Using MACE at the MACE-MPA-0 level, the density and mean nearest-neighbour distance were computed for 14 crystals that contain cadmium, and the table below reports them. The mean atomic mass is listed for reference. It was not computed. It is fixed by the formula.

```
crystal              structure  density (g/cm³)  mean atomic mass (u)  mean nearest-neighbour distance (Å)
Na2CdFeAs2               P-4m2            4.706                 60.68                                2.794
Mg3CdHgSe4S                 Pm            4.401                 73.39                                2.583
Cd3Se2S                   Imm2            5.056                 87.87                                2.620
CaCdBi4O12                  Pm            7.239                 65.58                                2.158
CdAu2GeSe4                Amm2            6.766                111.86                                2.539
CdHg                      R-3m           10.470                156.50                                3.071
Cd3Se2S                     R3            5.049                 87.87                                2.632
CdSO4                   Pmn2_1            4.492                 34.74                                1.619
Zn2CdO3                  I-4m2            5.843                 48.53                                2.048
MgZn2Cd2Te5                R3m            5.042                101.79                                2.765
CdPbSeS                   P3m1            5.472                107.66                                2.724
KCdF3         cubic perovskite            3.845                 41.70                                2.427
ZnCdPb10Te12              C2/m            7.730                157.54                                3.136
BaCd3Se4                 Pm-3m            5.904                 98.81                                3.029
```

For CdHg the density is 10.470 g/cm³. No crystal in the table goes above that. For KCdF3 it is 3.845 g/cm³, and none goes below. There is a trend here. As the density goes up, the mean atomic mass tends to go up too. Expect some exceptions. Here is a case that breaks the rule. CaCdBi4O12 has a density of 7.239 g/cm³, MgZn2Cd2Te5 one of 5.042 g/cm³. So the density is higher for CaCdBi4O12. Its mean atomic mass is 65.58 u, though, and that is lower than 101.79 u for MgZn2Cd2Te5. The lower density of MgZn2Cd2Te5 comes from roomier packing alone. Its volume per atom is 33.5 Å³, against 15.0 Å³ for CaCdBi4O12. This outweighs its heavier atoms. Another exception is Zn2CdO3 compared with Mg3CdHgSe4S. The density of Zn2CdO3 is higher (5.843 g/cm³ vs. 4.401 g/cm³). Its mean atomic mass, however, is lower (48.53 u vs. 73.39 u). The atoms of Mg3CdHgSe4S are heavier than those of Zn2CdO3. Still, Mg3CdHgSe4S has the lower density. This is fully explained by volume. The volume per atom is 27.7 Å³ for Mg3CdHgSe4S and 13.8 Å³ for Zn2CdO3. A similar density does not mean a similar mean atomic mass. Zn2CdO3 and BaCd3Se4 show this. The density is 5.843 g/cm³ against 5.904 g/cm³, but the mean atomic mass is 48.53 u against 98.81 u.